**Data on density and mean nearest-neighbour distance for crystals that contain gold**

Calculations with PBEsol in VASP gave the density and mean nearest-neighbour distance shown here for 14 crystals that contain gold. Unlike the other quantities, the mean atomic mass requires no calculation beyond the formula.

\begin{tabular}{lrrr}
\hline
crystal & density (g/cm³) & mean nearest-neighbour distance (Å) & mean atomic mass (u) \\
\hline
AuPTe2O8 (P2) & 5.5 & 1.7899 & 50.93 \\
Au2MoO4 (spinel) & 9.1 & 1.9805 & 79.13 \\
Au2IN3 (R-3m) & 9.5 & 2.1291 & 93.81 \\
AgAuS (Pnma) & 9.3 & 2.3975 & 112.30 \\
In2Cu3Au (P-6m2) & 10.6 & 2.5956 & 102.87 \\
Fe3Au (Cu3Au type) & 11.9 & 2.6178 & 91.13 \\
Mg2CuAuSi2 (F222) & 6.2 & 2.6257 & 60.88 \\
InNi2Au2 (P3m1) & 13.5 & 2.6339 & 125.23 \\
ZnAu5Pt6 (P-6m2) & 19.6 & 2.7401 & 185.06 \\
In12CuAg2Au (Pmm2) & 8.1 & 2.7685 & 115.88 \\
AuPd (P4/mmm) & 16.0 & 2.8091 & 151.69 \\
InNiAu2 (I-4m2) & 14.6 & 2.8308 & 141.86 \\
InAu3 (Fmmm) & 16.4 & 2.8988 & 176.43 \\
Cs2Rb2Au7Sn2 (R3m) & 8.7 & 2.9312 & 157.92 \\
\hline
\end{tabular}

A larger mean nearest-neighbour distance mostly goes with a higher mean atomic mass in this set. Against the trend, Mg2CuAuSi2, although its mean nearest-neighbour distance (2.6257 Å) is larger than that of Au2IN3 (2.1291 Å), has a mean atomic mass of 60.88 u, which is lower than the 93.81 u of Au2IN3. The largest mean nearest-neighbour distance in the table belongs to Cs2Rb2Au7Sn2 (2.9312 Å), the smallest mean nearest-neighbour distance to AuPTe2O8 (1.7899 Å).